The table lists the substitution energy and maximum gap near the Fermi level of 12 point defects in crystals that contain magnesium, calculated with PBE in Quantum ESPRESSO.

| crystal | crystal structure | defect | substitution energy (eV) | max. gap near the Fermi level (eV) |
|---|---|---|---|---|
| Mg3Zn2CdO6 | P3m1 | F-doped, cell of 36 atoms | −0.2 | 0.39 |
| KMgAs | P4/nmm | Cu-doped, cell of 24 atoms | 1.9 | 0.86 |
| Mg2Zn5O7 | R3m | Ag-doped, cell of 42 atoms | 3.8 | 0.90 |
| MgTi2MnO6 | R3 | Sc-doped, cell of 40 atoms | −0.2 | 1.10 |
| MgZnSe2 | P3m1 | I-doped, cell of 36 atoms | 2.0 | 1.25 |
| Mg3P2 | Ia-3 | As-doped, cell of 40 atoms | 0.2 | 1.56 |
| MgTa2O6 | P4_2/mnm | Mo-doped, cell of 36 atoms | 3.9 | 1.65 |
| MgO | R-3m | P-doped, −2.4% biaxial strain in the (111) plane, cell of 32 atoms | 10.1 | 3.03 |
| MgCdC2O6 | R-3 | Ga-doped, cell of 40 atoms | 4.7 | 3.06 |
| Mg2Al3GaO8 | C2/m | Na-doped, cell of 28 atoms | 4.9 | 3.37 |
| MgF2 | P4_2/mnm | S-doped, +1.5% biaxial strain in the (001) plane, cell of 24 atoms | 6.8 | 3.51 |
| MgSiO3 | Imm2 | Ge-doped, cell of 30 atoms | 3.1 | 4.02 |

Crystals with a larger maximum gap near the Fermi level generally have a higher substitution energy as well. Take Ge-doped MgSiO3 and P-doped MgO. The maximum gap near the Fermi level of Ge-doped MgSiO3 is larger, 4.02 eV against 3.03 eV, but its substitution energy, 3.1 eV, is lower than that of P-doped MgO, 10.1 eV. P-doped MgO and Ga-doped MgCdC2O6 have nearly the same maximum gap near the Fermi level (3.03 eV and 3.06 eV) but clearly different values of the substitution energy, at 10.1 eV and 4.7 eV. Among the crystals listed, Ge-doped MgSiO3 has the largest maximum gap near the Fermi level, at 4.02 eV, and F-doped Mg3Zn2CdO6 the smallest maximum gap near the Fermi level, at 0.39 eV. Of the entries, 3 contain zinc. Their maximum gap near the Fermi level averages 0.85 eV, against 2.46 eV for the others.

Each defect is neutral, and its energy is calculated for atoms exchanged with the pure elements.